# A table of crystals of three elements with density of states near the Fermi level and Fermi velocity

Here are 13 crystals of three elements. We calculated their density of states near the Fermi level and Fermi velocity with PBEsol, using Elk. One column doesn't come from the calculations: the mean atomic mass. You get that from the formula.

```
crystal	DOS within 0.2 eV of the Fermi level (states/eV per atom)	mean Fermi velocity (×10⁵ m/s)	mean atomic mass (u)
LiCo2Ge (Heusler)	0.628	3.581	49.36
TiTaNb2 (P4mm)	1.605	3.985	103.66
Cu2AgRu (P3m1)	0.814	4.217	84.01
HfGaPd2 (Heusler)	0.568	4.484	115.26
TiNbMo2 (Heusler)	1.072	5.161	83.17
ZrMoN (P3m1)	0.314	5.681	67.06
ZrSiC2 (P4/mmm)	0.205	6.964	35.83
ZrTaC2 (P4/mmm)	0.284	7.418	74.05
BSbP2 (P-4m2)	0.322	7.826	48.63
Li2AlPt (F-43m)	0.338	8.665	58.99
MgAuSn (half-Heusler)	0.340	10.101	113.33
LiCu2Ge (Heusler)	0.231	10.823	51.67
Cu2AgSn (Heusler)	0.220	12.047	88.42
```

Which crystal has the highest Fermi velocity? That's Cu2AgSn, at 12.047 ×10⁵ m/s. The lowest belongs to LiCo2Ge, at 3.581 ×10⁵ m/s. Put the density of states near the Fermi level next to the Fermi velocity. Mostly, when one goes up, the other goes down.

Here's an exception. The density of states near the Fermi level of MgAuSn, 0.340 states/eV per atom, is higher than the 0.205 states/eV per atom of ZrSiC2. Even so, the Fermi velocity of MgAuSn is higher: 10.101 ×10⁵ m/s, where ZrSiC2 has 6.964 ×10⁵ m/s. Mean Fermi velocity: 9.029 ×10⁵ m/s for the 3 crystals that contain copper, 6.387 ×10⁵ m/s for the others.